## Calculated mean nearest-neighbour distance, minimum direct gap, surface energy and electron affinity for films with (100) faces

We calculated the mean nearest-neighbour distance, minimum direct gap, surface energy and electron affinity of 17 films with (100) faces with r2SCAN, using the unnamed plane-wave code. The results are collected in the table.

```
crystal           crystal structure    film  mean nearest-neighbour distance (Å)  minimum direct gap (eV)  surface energy (J/m²)  electron affinity (eV)
Sr3SiO(100)                    Pnma   3.5 Å                                 2.57                      0.3                  0.720                   2.244
GaCuO2(100)                  Pna2_1   5.3 Å                                 1.87                      0.7                  0.657                   4.005
CdHg2Se2S(100)               Cmc2_1  19.2 Å                                 2.58                      0.8                  0.167                   5.020
Al4GaSb5(100)                  Imm2   8.7 Å                                 2.65                      1.0                  0.627                   4.039
Cd3Hg2SeS4(100)               I-4m2   6.3 Å                                 2.51                      1.3                  0.387                   4.318
AlGa2In3P6(100)                  C2  12.0 Å                                 2.40                      1.6                  0.766                   4.022
Pb3O4(100)                     Pbam  13.6 Å                                 2.22                      1.8                  0.319                   4.677
Zn2GaNO2(100)                Cmc2_1   4.8 Å                                 1.90                      2.0                  1.020                   3.505
Zn4BeTe2Se3(100)               Imm2   6.1 Å                                 2.41                      2.1                  0.389                   3.699
Zn4CdTe4Se(100)                Imm2   8.6 Å                                 2.55                      2.2                  0.318                   3.416
KAuS(100)                      Cmcm  12.5 Å                                 2.61                      2.4                  0.230                   2.179
Sr5TeSe4(100)                  I4/m   9.9 Å                                 3.04                      2.8                  0.545                   2.029
LaTaO4(100)                   I-4m2  10.0 Å                                 2.01                      3.4                  0.649                   2.855
HfO2(100)                  P4_2/nmc  19.5 Å                                 2.04                      4.4                  1.430                   1.590
ScZrTaO6(100)                P4_2nm   4.8 Å                                 1.92                      4.5                  1.233                   3.581
SrCl2(100)                     Pnnm  13.2 Å                                 2.86                      5.7                  0.293                   2.080
Li2SO4(100)                  P2_1/c   8.1 Å                                 1.60                      6.7                  0.340                   0.779
```

Li2SO4(100) came out with the largest minimum direct gap, 6.7 eV, while Sr3SiO(100) had the smallest minimum direct gap, 0.3 eV. There was a general trend in the table for the minimum direct gap to be smaller when the electron affinity was larger. Comparing Pb3O4(100) with Sr3SiO(100) gave an exception. Pb3O4(100) had a larger electron affinity, 4.677 eV against 2.244 eV, and still a minimum direct gap that was larger, 1.8 eV against 0.3 eV. The mean minimum direct gap was 1.3 eV among the 4 crystals that contain gallium and 3.0 eV among the rest.